### The densities of states near the Fermi level of crystals that contain titanium

Here are 10 crystals that contain titanium with their densities of states near the Fermi level. None of these numbers were measured. They come from PBE calculations run in FLEUR. The structures themselves were not relaxed here. That was done before, with PBEsol. No calculation went into the mean atomic mass. The formula determines it.

\begin{tabular}{lrr}
\hline
crystal & mean atomic mass (u) & DOS within 0.2 eV of the Fermi level (states/eV per atom) \\
\hline
HfTiCuBi3 (Pmm2) & 153 & 0.705 \\
TiTaGe2 (P4mm) & 94 & 0.579 \\
TiMo3N4 (R-3m) & 49 & 0.551 \\
ZrTiGe2 (P2/m) & 71 & 0.505 \\
HfTiSi2 (Pmmm) & 71 & 0.490 \\
Ti2Ta2Si3Ge (Pm) & 77 & 0.438 \\
Ti2Nb3N5 (I4/mmm) & 44 & 0.433 \\
TiAlWC (P6\_3mc) & 68 & 0.420 \\
Sr2TiNbO6 (P4/mmm) & 41 & 0.212 \\
TiC (P6\_3mc) & 30 & 0.123 \\
\hline
\end{tabular}

As a rule, the mean atomic mass goes up with the density of states near the Fermi level. It is a tendency, not a law. The tendency does not hold for TiMo3N4 and Ti2Ta2Si3Ge. With 0.551 states/eV per atom against 0.438 states/eV per atom, TiMo3N4 has the higher density of states near the Fermi level, but with 49 u against 77 u, its mean atomic mass is lower. The density of states near the Fermi level ranges from 0.123 states/eV per atom for TiC up to 0.705 states/eV per atom for HfTiCuBi3.